Effective electron mass and mean nearest-neighbour distance for crystals that contain nitrogen

We calculated effective electron mass and mean nearest-neighbour distance for 11 crystals that contain nitrogen. The method was r2SCAN+D3(BJ). The program was GPAW. The results are listed below.

| crystal | electron mass (mₑ) | mean nearest-neighbour distance (Å) |
|---|---|---|
| Si3N4 (P6_3/m) | 0.497 | 1.731 |
| B4PN3 (R-3m) | 0.704 | 1.508 |
| Li3N (P6/mmm) | 0.340 | 2.001 |
| ScH4NF4 (I4/mcm) | 0.588 | 1.504 |
| BN (zinc blende) | 0.375 | 1.559 |
| Ge3N4 (P6_3/m) | 0.257 | 1.834 |
| AlB3N4 (P-6m2) | 0.734 | 1.558 |
| AlGa2N3 (P3m1) | 0.216 | 1.920 |
| AlN (zinc blende) | 0.374 | 1.890 |
| AlBN2 (Pmm2) | 0.476 | 1.543 |
| InB5N6 (P-62m) | 0.401 | 1.512 |

The mean nearest-neighbour distance ranges from 1.504 Å for ScH4NF4 to 2.001 Å for Li3N. The effective electron masses mostly run against the mean nearest-neighbour distances. A crystal with a larger mean nearest-neighbour distance usually has a smaller effective electron mass. Compare Si3N4 with InB5N6. The mean nearest-neighbour distance of Si3N4, 1.731 Å, is larger than the 1.512 Å of InB5N6. The effective electron mass of Si3N4, 0.497 mₑ, is larger than the 0.401 mₑ of InB5N6. This goes against the tendency. B4PN3 and InB5N6 are close in mean nearest-neighbour distance (1.508 Å and 1.512 Å). They are far apart in effective electron mass (0.704 mₑ and 0.401 mₑ).